# Poisson's ratio, Debye temperature and mean nearest-neighbour distance in crystals of space group P4/mmm

I ran BEEF-vdW calculations in VASP on 13 crystals of space group P4/mmm to get their Poisson's ratio, Debye temperature and mean nearest-neighbour distance. The table gives the results.

| crystal | Poisson's ratio | elastic Debye temperature (K) | mean nearest-neighbour distance (Å) |
|---|---|---|---|
| Pt2SeS | 0.3829 | 210.26 | 2.608 |
| In2Rh | 0.3039 | 252.60 | 2.794 |
| Hf3Pd5 | 0.3466 | 260.75 | 2.806 |
| BaYSe2F | 0.2588 | 273.82 | 2.724 |
| AlGaIr2 | 0.3800 | 277.31 | 2.628 |
| In2Co | 0.2762 | 282.97 | 2.705 |
| TaPd | 0.3390 | 291.80 | 2.829 |
| TaPt | 0.2970 | 317.42 | 2.832 |
| TaRh | 0.3376 | 318.49 | 2.809 |
| Y2Sc2O | 0.2408 | 372.59 | 2.530 |
| TiNbAl2 | 0.2817 | 480.96 | 2.832 |
| Ca6SiGeO2 | 0.1622 | 485.04 | 2.568 |
| TiAl | 0.2467 | 558.83 | 2.821 |

The highest Debye temperature here belongs to TiAl, at 558.83 K. At the other end is Pt2SeS, with 210.26 K. Crystals with a higher Debye temperature mostly have a lower Poisson's ratio, though not without exceptions. An exception I find is TaRh, whose Debye temperature (318.49 K) is higher than that of BaYSe2F (273.82 K) while its Poisson's ratio (0.3376) is higher than that of BaYSe2F (0.2588).